**Table of Fermi velocity, maximum zone-centre phonon frequency without LO shift and volume per atom for crystals of space group P4/mmm**

This table holds the Fermi velocity, maximum zone-centre phonon frequency without LO shift and volume per atom that I calculated for 12 crystals of space group P4/mmm. The calculations were done with r2SCAN in the unnamed code.

| crystal | mean Fermi velocity (×10⁵ m/s) | max. phonon at Γ, no LO shift (cm⁻¹) | volume per atom (Å³) |
|---|---|---|---|
| Zr2CN | 8.529 | 509.1 | 12.557 |
| Al3Co | 6.269 | 326.9 | 13.778 |
| NbAlCu2 | 5.162 | 298.2 | 13.806 |
| AlCoAg2 | 3.331 | 268.2 | 14.497 |
| PtIr | 4.656 | 188.9 | 14.734 |
| Ti2AlPt | 3.377 | 321.2 | 15.834 |
| Mg2AgPd | 10.051 | 283.5 | 16.881 |
| TiNb2Al | 2.723 | 303.8 | 17.035 |
| AgAu | 12.603 | 151.9 | 17.332 |
| ZrTaGe2 | 4.896 | 285.8 | 19.015 |
| Sc2InCo | 4.690 | 264.2 | 19.080 |
| Hg2TeS | 6.546 | 164.7 | 24.858 |

Of all the crystals, AgAu has the highest Fermi velocity, at 12.603 ×10⁵ m/s, and TiNb2Al has the lowest, at 2.723 ×10⁵ m/s. In this table, knowing the Fermi velocity of a crystal tells me little about its maximum zone-centre phonon frequency without LO shift. The mean Fermi velocity is 8.662 ×10⁵ m/s for the 3 crystals that contain silver and 5.205 ×10⁵ m/s for those that do not.